Recorded below are the transverse speed of sound and formation energy of 9 crystals of space group C2/m. Every value was calculated with PBEsol using VASP.

| crystal | transverse speed of sound (km/s) | formation energy (eV/atom) |
|---|---|---|
| Ca6AsP2I3 | 2.488 | -1.505 |
| Na2LiCo3O6 | 4.243 | -1.443 |
| Na3YIn2S6 | 2.788 | -1.214 |
| Mg6Te5Se | 2.671 | -0.886 |
| BaMg2BiAs | 2.301 | -0.778 |
| VMoSi4 | 5.375 | -0.565 |
| Rb2LuYMg8Sb8 | 2.364 | -0.539 |
| TiNbAl6 | 5.023 | -0.420 |
| Ag2Pt3 | 1.871 | 0.050 |

The transverse speed of sound and the formation energy show no evident connection here.